## Data set: formation energy and volume per atom of crystals of space group P-42_1m

What follows is a table of formation energy and volume per atom for 19 crystals of space group P-42_1m, computed with the unnamed plane-wave code at the r2SCAN level.

```
crystal     formation energy (eV/atom)  volume per atom (Å³)
ZrHfO4                         -3.7228                12.712
HfTiO4                         -3.5183                11.467
SrCaZrTiO6                     -3.4851                12.509
HfSnO4                         -2.7864                12.356
HfWO4                          -2.7457                11.892
HfGeO4                         -2.7009                10.905
TiWO4                          -2.6408                10.889
TaWO4                          -2.4319                11.453
Ti2Sn3O10                      -2.4314                11.422
La2Si3N4O3                     -2.3239                12.964
WO3                            -2.3094                13.944
SnSiO4                         -2.2569                 9.814
VSnO4                          -2.2158                10.900
TiRuO4                         -2.1859                10.433
RuWO4                          -1.7704                10.825
YAgS2                          -1.5928                21.916
IrRuO4                         -1.0786                10.497
GeSnS4                         -0.1831                21.855
GeSnSe4                        -0.0630                25.784
```

Among the crystals listed, the highest formation energy belongs to GeSnSe4 (-0.0630 eV/atom) and the lowest formation energy to ZrHfO4 (-3.7228 eV/atom). There is no evident connection between the volume per atom and the formation energy of the crystals listed here. Splitting the table into the 16 crystals that contain oxygen and all others gives mean formation energies of -2.5378 eV/atom and -0.6130 eV/atom, respectively.